# Calculated effective electron mass, band gap and Poisson's ratio of crystals of space group P-6m2 that contain oxygen

The table lists 14 crystals of space group P-6m2 that contain oxygen with their effective electron mass, band gap and Poisson's ratio. All values were calculated with PBEsol in the unnamed plane-wave code.

```
crystal,electron mass (mₑ),band gap (eV),Poisson's ratio
YGaIn2O6,0.215,1.42,0.3619
Y2GaInO6,0.374,2.30,0.3254
ScAlBi2O6,0.291,1.15,0.3582
Lu2ScAlO6,0.848,2.88,0.3057
LuGaIn2O6,0.210,1.48,0.3462
AlGaIn2O6,0.231,1.80,0.3106
Sc2GaInO6,0.395,2.37,0.3377
LaLuO3,0.502,1.77,0.3409
LaScO3,0.525,1.47,0.3559
ScGaIn2O6,0.239,1.86,0.3293
Sc2AlGaO6,0.543,3.19,0.2960
ScAlIn2O6,0.274,2.20,0.3234
LaScIn2O6,0.256,1.08,0.4180
LuSc2AlO6,0.590,3.46,0.3319
```

In general, a higher Poisson's ratio goes with a smaller band gap. Compare Sc2GaInO6 with AlGaIn2O6. The Poisson's ratio is 0.3377 for Sc2GaInO6 and 0.3106 for AlGaIn2O6. The band gap is 2.37 eV for Sc2GaInO6 and 1.80 eV for AlGaIn2O6, so it is larger for the crystal with the higher Poisson's ratio. The highest Poisson's ratio belongs to LaScIn2O6, at 0.4180. The lowest belongs to Sc2AlGaO6, at 0.2960. The mean Poisson's ratio is 0.3716 for the 3 crystals that contain lanthanum, and 0.3297 for the others. ScGaIn2O6 and LuSc2AlO6 have nearly the same Poisson's ratio, 0.3293 and 0.3319. Their band gaps differ clearly, with 1.86 eV against 3.46 eV.